Calculations with SevenNet-0 in SevenNet 0.13.0 provide the minimum optical phonon frequency, maximum zone-centre phonon frequency without LO shift and density of 17 crystals of space group P4/mmm, which are given in the table below.

| crystal | min. optical phonon at Γ (cm⁻¹) | max. phonon at Γ, no LO shift (cm⁻¹) | density (g/cm³) |
|---|---|---|---|
| LiTi2AlO6 | −317 | 828 | 3.36 |
| Ca2VRhO6 | −142 | 796 | 4.64 |
| SmY2ClO4 | −78 | 524 | 5.03 |
| Ba2CaTi3O9 | −188 | 784 | 5.26 |
| NbInGe2O6 | −351 | 779 | 5.40 |
| TiCrN2 | 92 | 349 | 5.69 |
| LaYIn2O6 | −237 | 734 | 6.42 |
| LuPb2AsSe6 | −144 | 223 | 6.68 |
| Zr3AlIn2 | 62 | 276 | 6.86 |
| LiGe2BiO6 | −259 | 818 | 6.92 |
| Zr2AuSbO6 | −261 | 701 | 7.13 |
| YVRu2 | 95 | 268 | 8.60 |
| HfTiCO | 107 | 490 | 9.43 |
| NbRu | −38 | 52 | 9.96 |
| TiTaCo2 | 55 | 187 | 10.54 |
| NiRu | 126 | 242 | 10.61 |
| Al2Pt8Te | 23 | 210 | 15.74 |

Al2Pt8Te shows the highest density in the table (15.74 g/cm³), while the lowest belongs to LiTi2AlO6 (3.36 g/cm³). The density and the maximum zone-centre phonon frequency without LO shift tend to move in opposite directions: where the density is higher, the maximum zone-centre phonon frequency without LO shift is usually lower. Compare LiGe2BiO6 with SmY2ClO4. The density is higher for LiGe2BiO6 (6.92 g/cm³, against 5.03 g/cm³), while the maximum zone-centre phonon frequency without LO shift of LiGe2BiO6 is higher (818 cm⁻¹, against 524 cm⁻¹). With density values of 6.86 g/cm³ and 6.92 g/cm³, Zr3AlIn2 and LiGe2BiO6 are close in this respect. Their maximum zone-centre phonon frequencies without LO shift, 276 cm⁻¹ and 818 cm⁻¹, are not.

A negative number in this phonon table stands for an imaginary frequency. It indicates that the crystal is not stable in the structure considered.